Calculated band gaps of crystals that contain germanium

For 10 crystals that contain germanium I computed the band gaps with LDA. The calculations were carried out in GPAW, and the table summarizes the results. The crystal structures were relaxed beforehand with rev-vdW-DF2. The mean atomic mass follows from the formula and does not depend on the calculations.

| crystal | structure | mean atomic mass (u) | band gap (eV) |
|---|---|---|---|
| GeH4 | P2_12_12_1 | 15.33 | 5.3 |
| GeF2 | fluorite | 36.88 | 3.7 |
| ZnGeO2 | Cm | 42.50 | 2.1 |
| Si7Ge4PbC4 | P3m1 | 46.40 | 0.0 |
| CdGeS2 | I4/mcm | 62.29 | 0.0 |
| Ge2SeS | Amm2 | 64.07 | 0.4 |
| Hf3Si3Ge2C4 | P3m1 | 67.75 | 0.0 |
| Zn2Ge3Pb3O8 | P4mm | 68.64 | 0.2 |
| GeSn3C2 | P3m1 | 75.46 | 0.0 |
| Ta5Ge3Sn3C5 | P3m1 | 96.18 | 0.0 |

I find a mean band gap of 0.0 eV for the 4 crystals that contain carbon, and of 1.9 eV for the rest. Crystals with a higher mean atomic mass tend to have a smaller band gap, although the trend is not strict. This does not hold for Zn2Ge3Pb3O8 and Si7Ge4PbC4. Although Zn2Ge3Pb3O8 has the higher mean atomic mass (68.64 u against 46.40 u), its band gap (0.2 eV) is larger than that of Si7Ge4PbC4 (0.0 eV).